# Crystals of space group P4/mmm: formation energy and minimum optical phonon frequency

The formation energy and minimum optical phonon frequency given here for 12 crystals of space group P4/mmm came from LDA calculations run in SIESTA.

| crystal | formation energy (eV/atom) | min. optical phonon at Γ (cm⁻¹) |
|---|---|---|
| Ba2ScTaO6 | −3.699 | 25.9 |
| InSb2BrO4 | −1.627 | 63.7 |
| InTlI2 | −0.854 | 28.3 |
| ScBN2 | −0.536 | −752.5 |
| TlAgI2 | −0.519 | −36.8 |
| TaCuIr2 | −0.433 | 107.5 |
| NiRuSi4 | −0.399 | 132.1 |
| CsZn4AsP2 | −0.265 | 38.8 |
| TaCo2Cu | −0.229 | 154.3 |
| TiAl5CoW | −0.199 | 84.3 |
| NiW | 0.037 | 168.2 |
| NiCu2Ag | 0.162 | 135.3 |

Where the minimum optical phonon frequency was higher, the formation energy was mostly higher too. Not every pair followed it. InSb2BrO4 had a higher minimum optical phonon frequency than TlAgI2 (63.7 cm⁻¹ against −36.8 cm⁻¹), but a formation energy of −1.627 eV/atom, which was lower than the −0.519 eV/atom of TlAgI2.

Another exception was found for Ba2ScTaO6, which had a higher minimum optical phonon frequency than ScBN2 (25.9 cm⁻¹ and −752.5 cm⁻¹) but a formation energy that was lower (−3.699 eV/atom and −0.536 eV/atom). The highest formation energy in the table belonged to NiCu2Ag (0.162 eV/atom), the lowest to Ba2ScTaO6 (−3.699 eV/atom). The 3 crystals that contain tantalum had a mean formation energy of −1.454 eV/atom, the others one of −0.467 eV/atom. A negative frequency in the phonon table stood for an imaginary one, which meant that the structure was not stable in this form.